Here are 8 crystals that contain lead with their volume per atom and density. None of these numbers were measured. They come from PBE calculations run in VASP. The mean atomic mass is bookkeeping. It follows from the formula of each crystal.

```json
[
  {"crystal": "Pb3Bi2", "structure": "Pm-3m", "mean atomic mass (u)": 208, "volume per atom (Å³)": 44.4, "density (g/cm³)": 7.779},
  {"crystal": "Tb3YPb", "structure": "P-62m", "mean atomic mass (u)": 155, "volume per atom (Å³)": 42.9, "density (g/cm³)": 5.979},
  {"crystal": "MoPbS4", "structure": "P4/mmm", "mean atomic mass (u)": 72, "volume per atom (Å³)": 29.7, "density (g/cm³)": 4.014},
  {"crystal": "Sn2Pb3Se5", "structure": "R-3m", "mean atomic mass (u)": 125, "volume per atom (Å³)": 29.2, "density (g/cm³)": 7.135},
  {"crystal": "BaPtPbSe3", "structure": "P4mm", "mean atomic mass (u)": 129, "volume per atom (Å³)": 28.8, "density (g/cm³)": 7.452},
  {"crystal": "Pb2H", "structure": "P3m1", "mean atomic mass (u)": 138, "volume per atom (Å³)": 23.2, "density (g/cm³)": 9.907},
  {"crystal": "Si3Pb", "structure": "P6_3/mmc", "mean atomic mass (u)": 73, "volume per atom (Å³)": 21.1, "density (g/cm³)": 5.745},
  {"crystal": "PbHBrO", "structure": "Pnma", "mean atomic mass (u)": 76, "volume per atom (Å³)": 19.8, "density (g/cm³)": 6.374}
]
```

There is a clear trend. A higher mean atomic mass tends to come with a higher density. A few crystals may break it. The tendency does not hold for Tb3YPb and Sn2Pb3Se5. With 155 u against 125 u, Tb3YPb has the higher mean atomic mass, but with 5.979 g/cm³ against 7.135 g/cm³, its density is lower. Tb3YPb has the heavier atoms, but it is still less dense than Sn2Pb3Se5. Density is the mean atomic mass over the volume per atom. The volume per atom of Tb3YPb is 42.9 Å³, and that of Sn2Pb3Se5 is 29.2 Å³. The larger volume decides the matter. At the top for density stands Pb2H, with 9.907 g/cm³. At the bottom stands MoPbS4, with 4.014 g/cm³.